A table of crystals of space group Pa-3 with their electronic permittivity, minimum optical phonon frequency and lattice parameter a

For 6 crystals of space group Pa-3, the electronic permittivity, minimum optical phonon frequency and lattice parameter a were calculated with PBEsol, using VASP, and are collected in the table that follows.

| crystal | electronic relative permittivity | min. optical phonon at Γ (cm⁻¹) | a (Å) |
|---|---|---|---|
| MgSe2 | 7.8 | 71.04 | 6.423 |
| MgS2 | 5.9 | 113.37 | 6.063 |
| CdO2 | 4.5 | 79.95 | 5.315 |
| MgO2 | 3.0 | 217.27 | 4.836 |
| MgH2 | 4.8 | 132.46 | 4.775 |
| AlHO2 | 3.4 | 168.79 | 4.765 |

On the whole, crystals with a higher minimum optical phonon frequency have a lower electronic permittivity. One exception is MgS2. Its minimum optical phonon frequency of 113.37 cm⁻¹ exceeds the 79.95 cm⁻¹ of CdO2, while its electronic permittivity, at 5.9, is higher than that of CdO2, at 4.5.